Here are calculated values for 6 films with (110) faces, covering minimum direct gap and ionisation energy, obtained with PBE+D3(BJ) using SIESTA. These calculations start from structures that had already been relaxed with PBE.

| crystal | crystal structure | film | minimum direct gap (eV) | ionisation energy (eV) |
|---|---|---|---|---|
| CsRbSnBr6(110) | F-43m | 15.7 Å | 1.428 | 6.36 |
| InAs(110) | zinc blende | 4.4 Å | 1.745 | 5.06 |
| Mg3ZnO4(110) | P4/mmm | 8.5 Å | 2.889 | 4.84 |
| Ga2O3(110) | C2/m | 6.0 Å | 2.321 | 7.16 |
| LiPN2(110) | I-42d | 9.7 Å | 3.067 | 6.06 |
| InCuSe2(110) | I-42d | 8.3 Å | 0.729 | 4.94 |

Of all the entries, LiPN2(110) shows the largest minimum direct gap (3.067 eV) and InCuSe2(110) the smallest (0.729 eV). The ionisation energy does not follow the minimum direct gap in any clear way in this set.